Calculations with PBEsol in Quantum ESPRESSO 7.5 give the density and mean nearest-neighbour distance listed below for 15 crystals that contain silicon.

| crystal | density (g/cm³) | mean nearest-neighbour distance (Å) |
|---|---|---|
| CoWSi (half-Heusler) | 10.82 | 2.381 |
| TiTa2WSi4Ge4 (C222) | 9.34 | 2.555 |
| ZrHfCo4SiGe3 (Amm2) | 9.05 | 2.364 |
| W2SiGeO8 (Cmmm) | 8.37 | 1.846 |
| HfSi2 (Cmcm) | 8.16 | 2.554 |
| BaNi4Si2Pb (P-6m2) | 7.81 | 2.487 |
| ZrHfTi2Si4Ge4 (C2) | 6.76 | 2.621 |
| CaCu2Si2 (Fmmm) | 4.72 | 2.505 |
| Mg4Si3GeSe12 (R3) | 4.68 | 2.454 |
| CoCu2SiS4 (I-42m) | 4.22 | 2.194 |
| Si2GeC3 (P6_3mc) | 4.21 | 1.896 |
| Mg2MoSiO7 (Cm) | 3.59 | 1.759 |
| LiSiBO4 (I-4) | 2.75 | 1.574 |
| Si2GeSnO8 (P3m1) | 2.55 | 1.667 |
| SiO2 (P4_12_12) | 2.26 | 1.620 |

The mean nearest-neighbour distance ranges from 1.574 Å for LiSiBO4 to 2.621 Å for ZrHfTi2Si4Ge4. Crystals with a larger mean nearest-neighbour distance tend to have a higher density as well. An exception is found in ZrHfTi2Si4Ge4 and CoWSi: although the mean nearest-neighbour distance of ZrHfTi2Si4Ge4 is larger (2.621 Å against 2.381 Å), its density is lower than that of CoWSi (6.76 g/cm³ against 10.82 g/cm³).